Calculated elastic constant C33 and bulk modulus are given for 8 crystals of space group R3m. The calculations were done with LDA in SIESTA 5.4.2.

```
crystal	C33 (GPa)	bulk modulus (GPa)
B2PN	630.5	226.7
CdSiN2	394.1	159.9
InBPN	349.8	139.4
NiPtTe2	75.2	75.2
TaNb3S8	70.3	62.5
Zr2BrN2Cl	51.1	59.9
GaInS2	44.3	37.3
Mg2AsBr	33.5	30.2
```

Sorted by elastic constant C33, the crystals fall in exactly the same order as sorted by bulk modulus. The elastic constant C33 ranges from 33.5 GPa for Mg2AsBr to 630.5 GPa for B2PN.